### Table of maximum shift of a host atom, outward shift of the neighbours and density of states near the Fermi level, point defects in crystals that contain copper

The table lists maximum shift of a host atom, outward shift of the neighbours and density of states near the Fermi level for 11 point defects in crystals that contain copper, calculated with PBEsol in VASP.

\begin{tabular}{lrrrrr}
\hline
crystal & crystal structure & defect & max. shift of a host atom (Å) & mean outward shift of neighbours (Å) & DOS within 0.4 eV of the Fermi level (states/eV per atom) \\
\hline
KCu4S3 & P4/mmm & Cu vacancy, cell of 31 atoms & 0.149 & -0.067 & 0.552 \\
Al6Cu2Ru & P-3m1 & Al-on-Ru antisite, cell of 36 atoms & 0.165 & 0.150 & 0.343 \\
Ni4CuAgSn2 & R-3m & Cu vacancy, cell of 31 atoms & 0.036 & 0.020 & 0.550 \\
Al7Cu & C2/m & Al vacancy (site 2 of 4), cell of 31 atoms & 0.164 & -0.049 & 0.388 \\
Ba2LaTaCu2O8 & P4/mmm & Cu vacancy, cell of 27 atoms & 0.168 & 0.148 & 0.268 \\
Cu3Ag2Se4 & P-43m & Cu-on-Ag antisite (site 2 of 2), cell of 36 atoms & 0.156 & -0.156 & 0.636 \\
Cu3Ag & Cu3Au type & Ag-on-Cu antisite, cell of 32 atoms & 0.055 & 0.050 & 0.304 \\
Al4CuRu & R-3m & Cu-on-Ru antisite, cell of 24 atoms & 0.038 & 0.025 & 0.383 \\
CuAsS & Pnma & Cu-on-S antisite, cell of 24 atoms & 0.317 & 0.140 & 0.174 \\
CuAu3 & Cu3Au type & Au vacancy, cell of 31 atoms & 0.086 & -0.057 & 0.279 \\
Al2Cu & I4/mcm & Cu vacancy, cell of 23 atoms & 0.080 & -0.052 & 0.364 \\
\hline
\end{tabular}

At the top of the outward shift of the neighbours range is the Al-on-Ru antisite in Al6Cu2Ru with 0.150 Å. At the bottom is the Cu-on-Ag antisite in Cu3Ag2Se4 with -0.156 Å. As a rule, the density of states near the Fermi level is lower in crystals whose outward shift of the neighbours is larger. The Cu-on-Ru antisite in Al4CuRu and the Au vacancy in CuAu3 break the pattern. Outward shift of the neighbours: 0.025 Å for the Cu-on-Ru antisite in Al4CuRu, -0.057 Å for the Au vacancy in CuAu3. Density of states near the Fermi level: 0.383 states/eV per atom for the Cu-on-Ru antisite in Al4CuRu, 0.279 states/eV per atom for the Au vacancy in CuAu3, so the density of states near the Fermi level of the Cu-on-Ru antisite in Al4CuRu is higher. Comparing the Al-on-Ru antisite in Al6Cu2Ru with the Cu-on-S antisite in CuAsS gives a further exception. With 0.150 Å, the outward shift of the neighbours of the Al-on-Ru antisite in Al6Cu2Ru is larger than the 0.140 Å of the Cu-on-S antisite in CuAsS, but the density of states near the Fermi level of the Al-on-Ru antisite in Al6Cu2Ru is higher: 0.343 states/eV per atom versus 0.174 states/eV per atom.